### Computed values for crystals of space group C2 that contain germanium: formation energy and longitudinal speed of sound

Calculations with PET-OMAD-S in UPET 0.3.1 give the formation energy and longitudinal speed of sound of the 15 crystals of space group C2 that contain germanium listed in the table below.

\begin{tabular}{lrr}
\hline
crystal & formation energy (eV/atom) & longitudinal speed of sound (km/s) \\
\hline
TaSi5Ge6 & 0.2655 & 4.850 \\
SiGe4Sn & 0.1378 & 4.128 \\
NaLiGe2 & -0.0846 & 3.668 \\
Cd2SiGeAs2P2 & -0.1094 & 4.770 \\
Mg2Ge2SbAs2P & -0.1899 & 4.504 \\
Ta2SiGe3 & -0.3629 & 5.320 \\
K4Na4Si3GeAs8 & -0.3630 & 3.381 \\
SiGeSe2S2 & -0.4035 & 3.249 \\
Ti2WSi2Ge4 & -0.4148 & 6.032 \\
TiTaSi2Ge2 & -0.5108 & 6.040 \\
Ti2WSi5Ge & -0.5380 & 6.881 \\
Hf2SiGe3 & -0.5469 & 4.857 \\
ZrHfTi2Si4Ge4 & -0.5651 & 5.932 \\
TiTaSi3Ge & -0.5675 & 6.407 \\
TiNbSi3Ge & -0.6117 & 7.160 \\
\hline
\end{tabular}

Crystals with a higher longitudinal speed of sound tend to have a lower formation energy, though the rule is not without exceptions. Exceptions exist, and TaSi5Ge6 and SiGeSe2S2 provide one. Although TaSi5Ge6 has the higher longitudinal speed of sound of the two, 4.850 km/s against 3.249 km/s, its formation energy of 0.2655 eV/atom is higher than that of SiGeSe2S2, -0.4035 eV/atom. Taking the 6 crystals that contain titanium on their own, we find a mean formation energy of -0.5347 eV/atom. For the remaining crystals the mean is -0.1841 eV/atom.